Calculations with PET-MAD-S 1.6 in UPET gave the volume per atom and formation energy of 12 crystals of three elements, which are collected in the table below. The mean atomic mass was determined from the chemical formula and not from the calculations.

```
crystal   structure  mean atomic mass (u)  volume per atom (Å³)  formation energy (eV/atom)
HgCdSe2        P3m1                   118                  29.3                       −0.51
La3ScIn2      P-3m1                   115                  30.0                       −0.45
Cd3Te2S       I-4m2                   104                  31.7                       −0.63
AgBiS2          R3m                    95                  27.4                       −0.21
LaYSi        I4/mmm                    85                  27.8                       −0.64
MgZnSe2        P3m1                    62                  24.5                       −1.15
Al4CuPt        R-3m                    61                  16.7                       −0.57
Nb2CN          P3m1                    53                  13.7                       −0.53
ZrNb2C3        Immm                    52                  11.8                       −0.81
CaZn2N2       P-3m1                    40                  12.3                       −0.58
Si7Ge4C3        R3m                    37                  16.1                        0.29
Si14GeSn      P-42m                    37                  21.1                        0.04
```

Of the crystals in the table, Si7Ge4C3 had the highest formation energy, at 0.29 eV/atom, and MgZnSe2 the lowest, at −1.15 eV/atom. Across these crystals, the formation energy varied without any evident pattern with respect to the mean atomic mass. Splitting the table gave a mean formation energy of −0.10 eV/atom for the 3 crystals that contain silicon and of −0.60 eV/atom for the others.